### Table of crystals of two elements with their density, formation energy and volume per atom

The table lists the density, formation energy and volume per atom of 9 crystals of two elements, calculated with MACE-MPA-0 in MACE. The formula alone fixes the mean atomic mass, so this column does not depend on the calculations.

| crystal | mean atomic mass (u) | density (g/cm³) | formation energy (eV/atom) | volume per atom (Å³) |
|---|---|---|---|---|
| Ti3O5 (Cmcm) | 27.9 | 3.970 | -3.1096 | 11.690 |
| Hf3Pt (Pm-3n) | 182.6 | 15.409 | -0.5174 | 19.682 |
| V3Si (Pm-3n) | 45.2 | 5.917 | -0.4615 | 12.692 |
| Ru2Si (Pnma) | 76.7 | 9.694 | -0.4046 | 13.145 |
| Mn3Si (P6_3/mmc) | 48.2 | 7.254 | -0.2954 | 11.040 |
| Pt4B (R-3m) | 158.2 | 18.270 | -0.1619 | 14.381 |
| CoIr3 (Imm2) | 158.9 | 19.269 | 0.0266 | 13.693 |
| Ag5Hg4 (I4/mmm) | 149.1 | 12.318 | 0.0516 | 20.097 |
| Co2Ir (C2/m) | 103.4 | 13.855 | 0.0526 | 12.388 |

As a rule, the mean atomic mass is higher where the volume per atom is larger. Compare Ag5Hg4 with CoIr3: the volume per atom is 20.097 Å³ for Ag5Hg4 and 13.693 Å³ for CoIr3, while the mean atomic mass is 149.1 u and 158.9 u. So the crystal with the larger volume per atom here has the lower mean atomic mass. The volume per atom ranges from 11.040 Å³ for Mn3Si to 20.097 Å³ for Ag5Hg4.